Here we have 9 films with (11-20) faces. For each one, the surface energy and work function were calculated with r2SCAN in the unnamed code.

```
crystal	crystal structure	film	surface energy (J/m²)	work function (eV)
Os(11-20)	hcp	12.4 Å	4.47	4.808
MoP(11-20)	WC type	9.6 Å	2.60	4.592
GaInN2(11-20)	R-3m	7.8 Å	1.79	4.551
ZnCu(11-20)	R-3m	7.9 Å	1.43	4.140
TiWC2(11-20)	P-6m2	7.2 Å	2.41	4.104
MoN(11-20)	P6_3/mmc	4.3 Å	2.56	4.025
LaNiSnH2(11-20)	P6_3/mmc	8.9 Å	1.21	3.938
SrPt2Si(11-20)	P6_222	10.3 Å	1.37	3.688
SrPdP(11-20)	P6_3/mmc	4.1 Å	1.06	3.132
```

In the table, Os(11-20) has the largest work function. That value is 4.808 eV. At the other end sits SrPdP(11-20), with 3.132 eV. The work function and the surface energy tend to move together. A larger work function usually comes with a higher surface energy. There can be exceptions. Compare GaInN2(11-20) with MoN(11-20). The work function is 4.551 eV for GaInN2(11-20) and 4.025 eV for MoN(11-20). The surface energy is 1.79 J/m² for GaInN2(11-20) and 2.56 J/m² for MoN(11-20). So here the trend breaks, since the surface energy of GaInN2(11-20) is lower.